## Calculated shear modulus, Poisson's ratio and bulk modulus for crystals with the Heusler structure

Listed below are 10 crystals with the Heusler structure with their shear modulus, Poisson's ratio and bulk modulus, all calculated in UPET with PET-OMat-S.

```
crystal	shear modulus (GPa)	Poisson's ratio	bulk modulus (GPa)
AlOs2W	62	0.395	275.59
TaAlRu2	121	0.278	232.61
AlNi2Mo	29	0.428	191.44
AlCo2Ru	57	0.361	186.50
Ni2CuSb	26	0.417	146.48
LiNi2Ge	36	0.374	131.02
MgGaNi2	36	0.368	123.01
LiAgPd2	15	0.428	96.18
Li2AgSn	18	0.312	41.56
Li2NdSm	9	0.342	26.15
```

A mean Poisson's ratio of 0.397 holds for the 4 crystals that contain nickel, and one of 0.353 for the others. No clear link between the shear modulus and the Poisson's ratio appears in these data.